Crystals of space group Fmm2 compared by density of states near the Fermi level, mean nearest-neighbour distance and lattice parameter c

Here we have 15 crystals of space group Fmm2, and for each one the density of states near the Fermi level, mean nearest-neighbour distance and lattice parameter c were calculated with r2SCAN+SOC, using the unnamed code.

\begin{tabular}{lrrr}
\hline
crystal & DOS within 0.2 eV of the Fermi level (states/eV per atom) & mean nearest-neighbour distance (Å) & c (Å) \\
\hline
V3MoSi2 & 1.0 & 2.47 & 8.1359 \\
V3WSi2 & 0.9 & 2.46 & 8.1538 \\
Ti3MoSi2 & 0.7 & 2.55 & 8.6422 \\
Ta3WSi2 & 0.6 & 2.58 & 8.6449 \\
Ta3MoSi2 & 0.7 & 2.58 & 8.6458 \\
TiTa3Si2 & 0.6 & 2.59 & 8.6786 \\
Ta3NbSi2 & 0.5 & 2.60 & 8.7275 \\
ZrTa2MoSi2 & 0.6 & 2.61 & 8.7463 \\
HfTa3Si2 & 0.5 & 2.62 & 8.7708 \\
ZrTa3Si2 & 0.6 & 2.63 & 8.7898 \\
ZrHfTa2Si2 & 0.5 & 2.66 & 8.7942 \\
Co2Sn3Pb & 0.5 & 2.72 & 8.9724 \\
Zr3MoSi2 & 0.6 & 2.69 & 9.2200 \\
Zr3WSi2 & 0.6 & 2.68 & 9.2239 \\
ZnCu2PbSe2S2 & 0.3 & 2.37 & 11.1768 \\
\hline
\end{tabular}

ZnCu2PbSe2S2 comes out with the largest lattice parameter c in the table, 11.1768 Å, while V3MoSi2 has the smallest, 8.1359 Å. If you sort by lattice parameter c, the densities of states near the Fermi level tend to drop as you go, so a larger lattice parameter c mostly goes with a lower density of states near the Fermi level.

Compare Zr3MoSi2 with Ta3NbSi2. The lattice parameter c is larger for Zr3MoSi2 (9.2200 Å against 8.7275 Å), but the density of states near the Fermi level of Zr3MoSi2 is higher (0.6 states/eV per atom against 0.5 states/eV per atom). In TiTa3Si2 8.6786 Å, ZrTa3Si2 8.7898 Å, HfTa3Si2 8.7708 Å, one element steps down its group while the rest stay put, and the lattice parameter c goes up at some steps and down at others.